Using GPAW, PBEsol calculations were carried out for 10 crystals that contain scandium. The table holds their calculated mean nearest-neighbour distance, density, effective hole mass and formation energy.

```
crystal,mean nearest-neighbour distance (Å),density (g/cm³),hole mass (mₑ),formation energy (eV/atom)
Sc2ZnSnO6 (P-6m2),2.01,5.13,6.6,-2.4350
Sc2AlN3 (I-4m2),2.01,3.41,4.3,-1.5353
YScAl2O6 (P-3m1),1.93,4.28,1.1,-3.3011
ScBN2 (P3m1),1.69,3.50,1.0,-0.7964
Sc2SnPbO6 (Pmm2),2.06,5.42,0.7,-2.0518
ScAlGaN3 (P3m1),2.11,5.24,0.7,-1.1455
LiLu4ScS8 (F-43m),2.50,5.21,0.7,-1.9367
LaLu2ScS6 (Pmn2_1),2.61,5.47,0.6,-2.0366
KSc2AgS4 (P2/m),2.63,3.70,0.4,-1.4847
ScN (P6_3/mmc),2.13,3.73,0.3,-1.9371
```

Across the table, the effective hole mass ranged from 0.3 mₑ for ScN to 6.6 mₑ for Sc2ZnSnO6. Where the mean nearest-neighbour distance was larger, the effective hole mass was usually smaller. An exception appeared between Sc2ZnSnO6 and ScBN2. The mean nearest-neighbour distance was 2.01 Å for Sc2ZnSnO6 and 1.69 Å for ScBN2, but the effective hole mass was 6.6 mₑ and 1.0 mₑ, so the effective hole mass of Sc2ZnSnO6 was larger. LaLu2ScS6 and ScN did not follow the tendency either. Although LaLu2ScS6 had the larger mean nearest-neighbour distance, 2.61 Å to 2.13 Å, its effective hole mass of 0.6 mₑ was larger than the 0.3 mₑ found for ScN.